# Computed band gap, minimum optical phonon frequency and volume per atom for crystals that contain oxygen

For 10 crystals that contain oxygen, the table lists the band gap, minimum optical phonon frequency and volume per atom as computed with LDA. I ran all calculations in SIESTA.

```
crystal    structure  band gap (eV)  min. optical phonon at Γ (cm⁻¹)  volume per atom (Å³)
Sr2TaBiO6     P4/mmm           0.00                             -232                 14.82
ScInO3      P6_3/mmc           2.41                               70                 12.43
TiO2        P4_2/mnm           1.79                              105                 10.11
CoO         P4_2/mmc           0.00                              194                  8.93
In2CdO4       spinel           1.00                               80                 13.67
ZnIn2O4       spinel           1.38                               70                 12.46
Cd3HgO4        Pm-3m           0.00                               74                 12.86
ZnO         P4_2/mmc           0.00                              113                 11.46
Ga2SeO2       I4/mmm           0.00                              -89                 13.09
SrCd3O4        Pm-3m           0.00                              100                 13.47
```

Across the table, the volume per atom and the minimum optical phonon frequency broadly move in opposite directions. An exception is found for SrCd3O4 and ScInO3: the volume per atom of SrCd3O4 is larger (13.47 Å³ against 12.43 Å³), yet its minimum optical phonon frequency is higher (100 cm⁻¹ against 70 cm⁻¹). I find another exception in In2CdO4 and ZnIn2O4. With 13.67 Å³ against 12.46 Å³, In2CdO4 has the larger volume per atom, but its minimum optical phonon frequency is higher than that of ZnIn2O4, at 80 cm⁻¹ compared with 70 cm⁻¹. In terms of volume per atom, Sr2TaBiO6 (14.82 Å³) and CoO (8.93 Å³) mark the two ends of the set. Negative entries in the table denote imaginary phonon frequencies, and where I find one, the structure is not stable in this form.